### Minimum direct gaps across crystals of space group I-42m

For 6 crystals of space group I-42m, the minimum direct gaps were calculated with HSE03 using VASP, and the results are collected below. All calculations start from structures that had already been relaxed with PBEsol. Keep in mind that the mean atomic mass comes straight from the formula, not from the calculations.

```
crystal     mean atomic mass (u)  minimum direct gap (eV)
Cu2ZnSnSe4                    78                    0.433
TiAg4S4                       68                    2.427
TiCu4S4                       48                    2.554
Zr2HfTiO8                     45                    4.992
Zr2HfSiO8                     43                    5.964
KScTi2O6                      28                    3.232
```

As a rule, the minimum direct gap goes down as the mean atomic mass goes up, though not in every case. It does not hold for Zr2HfTiO8 and KScTi2O6. Here the crystal with the higher mean atomic mass, Zr2HfTiO8 (45 u against 28 u), is also the one whose minimum direct gap is larger (4.992 eV against 3.232 eV). Zr2HfSiO8 has the largest minimum direct gap in the table, at 5.964 eV, and Cu2ZnSnSe4 the smallest, at 0.433 eV. Splitting the table helps here: 3 crystals contain oxygen, with a mean minimum direct gap of 4.729 eV, against 1.805 eV for the others.